## Crystals of space group R-3m, with calculated Fermi velocity and density of states near the Fermi level

Calculated data: Fermi velocity and density of states near the Fermi level of 11 crystals of space group R-3m. Method: revPBE. Program: FLEUR MaX-R8.1. Structures were relaxed with PBE before these calculations. Unlike the other columns, the mean atomic mass is derived from the formula.

```
crystal  mean Fermi velocity (×10⁵ m/s)  mean atomic mass (u)  DOS within 0.2 eV of the Fermi level (states/eV per atom)
NiPd                              2.835                  82.6                                                      1.594
NiAu                              2.936                 127.8                                                      1.268
IrRu                              6.854                 146.6                                                      0.940
FePd                              3.731                  81.1                                                      0.905
Hg2TeSe                           5.980                 151.9                                                      0.602
Ba2N                              2.850                  96.2                                                      0.592
In2Ag                            10.890                 112.5                                                      0.400
Ti2CN                             5.864                  30.4                                                      0.339
AgAu                             13.176                 152.4                                                      0.290
Zr2CN                             8.048                  52.1                                                      0.257
Hf2CN                             8.873                  95.7                                                      0.229
```

There is a tendency here. Crystals with a higher density of states near the Fermi level usually have a lower Fermi velocity. IrRu goes against this: its density of states near the Fermi level is higher than that of Ba2N (0.940 states/eV per atom against 0.592 states/eV per atom), yet its Fermi velocity is higher (6.854 ×10⁵ m/s against 2.850 ×10⁵ m/s). Fermi velocity ranges from 2.835 ×10⁵ m/s for NiPd to 13.176 ×10⁵ m/s for AgAu. Down one group: Ti2CN 5.864 ×10⁵ m/s, Zr2CN 8.048 ×10⁵ m/s, Hf2CN 8.873 ×10⁵ m/s. The Fermi velocity rises at each step.